For 12 crystals of space group P1 that contain sulfur, we calculated the density, volume per atom, lattice parameter b and band gap with PBEsol, using GPAW. The results are collected in the table below.

\begin{tabular}{lrrrr}
\hline
crystal & density (g/cm³) & volume per atom (Å³) & b (Å) & band gap (eV) \\
\hline
Ge5Te2Se2S & 5.74 & 23.375 & 5.7456 & 0.149 \\
AlGaIn2S6 & 3.62 & 23.760 & 6.6763 & 1.389 \\
Zn2CdHg2PbS6 & 6.91 & 20.903 & 6.5218 & 0.661 \\
Ge2SnS4O2 & 3.67 & 21.355 & 5.8360 & 1.481 \\
CsK3Se5S & 3.73 & 30.138 & 6.5193 & 0.787 \\
Ge2SnS5O & 3.58 & 22.698 & 6.0687 & 1.496 \\
GeSnTe3S & 5.32 & 31.559 & 6.0061 & 0.000 \\
ZrVTeS7 & 4.28 & 19.193 & 5.6797 & 0.000 \\
Li2AlInSeS3 & 3.14 & 21.895 & 5.7439 & 2.633 \\
ZnHgSnSeS3 & 5.42 & 24.524 & 5.6677 & 1.025 \\
ZrVTe3S5 & 5.18 & 21.974 & 5.9438 & 0.000 \\
Ga2HgS4 & 5.01 & 22.181 & 6.6149 & 0.983 \\
\hline
\end{tabular}

The lattice parameter b ranges from 5.6677 Å for ZnHgSnSeS3 to 6.6763 Å for AlGaIn2S6. For these crystals, knowing the lattice parameter b tells you little about the volume per atom. The lattice parameter b barely separates Zn2CdHg2PbS6 and CsK3Se5S, at 6.5218 Å and 6.5193 Å. The volume per atom does: 20.903 Å³ against 30.138 Å³. The mean lattice parameter b is 5.8438 Å among the 4 crystals that contain tellurium and 6.2061 Å among all others.